### Crystals of space group Fmmm and their calculated transverse speed of sound and volume per atom

Calculations with MACE-MPA-0 in MACE have given us the transverse speed of sound and volume per atom of 11 crystals of space group Fmmm, which are set out in the table below.

| crystal | transverse speed of sound (km/s) | volume per atom (Å³) |
|---|---|---|
| TiTa2Al9 | 4.3 | 15.360 |
| HfSiGe2Sn4O16 | 3.8 | 11.272 |
| Mn2Fe3 | 3.1 | 11.184 |
| NbW2Mo2 | 3.0 | 16.267 |
| Ba2Hf2S3O3 | 2.9 | 19.798 |
| Nb2W3 | 2.7 | 16.840 |
| Nb2Re | 2.6 | 16.959 |
| Ga2Pd3Pt3 | 2.0 | 15.306 |
| MnSnBi | 1.8 | 22.334 |
| Pd2SeO | 1.6 | 16.824 |
| CsSnPbCl5 | 1.2 | 33.401 |

Looking across the table, the volume per atom and the transverse speed of sound mostly move in opposite directions, so that a larger volume per atom usually comes with a lower transverse speed of sound. The comparison between Ba2Hf2S3O3 and Ga2Pd3Pt3 runs the other way. Although the volume per atom of Ba2Hf2S3O3 is larger, at 19.798 Å³ against 15.306 Å³, its transverse speed of sound is higher, at 2.9 km/s against 2.0 km/s. With a volume per atom of 15.360 Å³ against 11.184 Å³ for Mn2Fe3, TiTa2Al9 too has the larger volume per atom of its pair, and yet its transverse speed of sound, at 4.3 km/s, is higher than the 3.1 km/s found for Mn2Fe3. The largest volume per atom in the table belongs to CsSnPbCl5 (33.401 Å³), and the smallest to Mn2Fe3 (11.184 Å³).